Calculated density and lattice parameter a for crystals of space group P6_3/mmc that contain carbon

VASP calculations with AM05 gave the density and lattice parameter a of the 12 crystals of space group P6_3/mmc that contain carbon set out in the table. The mean atomic mass is not a calculated result. It follows directly from the formula.

| crystal | density (g/cm³) | mean atomic mass (u) | a (Å) |
|---|---|---|---|
| C | 3.553 | 12.01 | 2.505 |
| Ti2GeC | 5.762 | 45.09 | 3.050 |
| Nb2AlC | 6.487 | 56.20 | 3.095 |
| Nb2PC | 7.090 | 57.20 | 3.270 |
| Nb2AsC | 8.024 | 68.19 | 3.305 |
| Mo2GeC | 8.851 | 69.14 | 3.090 |
| Nb2SnC | 8.412 | 79.13 | 3.234 |
| Nb2SbC | 8.520 | 79.90 | 3.316 |
| Ta3AlC2 | 12.633 | 98.98 | 3.068 |
| Ta3CrC2 | 13.767 | 103.14 | 3.074 |
| Ta3RuC2 | 14.581 | 111.32 | 3.090 |
| HfTa3C2 | 14.710 | 124.23 | 3.108 |

As far as this table goes, knowing the lattice parameter a of a crystal tells one little about its mean atomic mass. Splitting the table, the 5 crystals that contain niobium average 3.244 Å in lattice parameter a, and the rest average 2.998 Å. Although the lattice parameter a of Mo2GeC (3.090 Å) is close to that of HfTa3C2 (3.108 Å), the mean atomic mass is quite different, 69.14 u for Mo2GeC and 124.23 u for HfTa3C2.